### Calculated net spin moment per atom and density of states near the Fermi level for crystals of space group Fm-3m

Table of net spin moment per atom and density of states near the Fermi level, calculated with PBEsol in GPAW, covering 18 crystals of space group Fm-3m.

| crystal | net moment per atom (μB) | DOS within 0.2 eV of the Fermi level (states/eV per atom) |
|---|---|---|
| Fe3Pd | 2.16 | 0.971 |
| Sr2CrFeSe6 | 0.61 | 0.919 |
| ZrFeF6 | 0.50 | 0.744 |
| FeW3 | 0.46 | 0.610 |
| Na2MnAgF6 | 0.40 | 0.184 |
| Cs2MnTlCl6 | 0.40 | 0.220 |
| Ru3Si | 0.39 | 1.344 |
| La2VFeS6 | 0.36 | 0.884 |
| La2TiMnS6 | 0.26 | 0.456 |
| KVTl2F6 | 0.20 | 0.743 |
| KNa2VF6 | 0.20 | 0.748 |
| Ba2ZrRuO6 | 0.20 | 0.259 |
| Sr2CrWO6 | 0.20 | 0.147 |
| Ba2CaOsO6 | 0.17 | 0.513 |
| Ca2MgOsO6 | 0.14 | 0.449 |
| La2TiCuO6 | 0.10 | 0.225 |
| TaRuSn2O6 | 0.09 | 0.350 |
| Ti3Ta | 0.00 | 2.117 |

Fe3Pd has the largest net spin moment per atom, at 2.16 μB. Ti3Ta has the smallest, at 0.00 μB. Plotted against the net spin moment per atom, the density of states near the Fermi level would show no clear pattern for these entries. Mean net spin moment per atom: 0.82 μB for the 5 crystals that contain iron, 0.21 μB for the rest.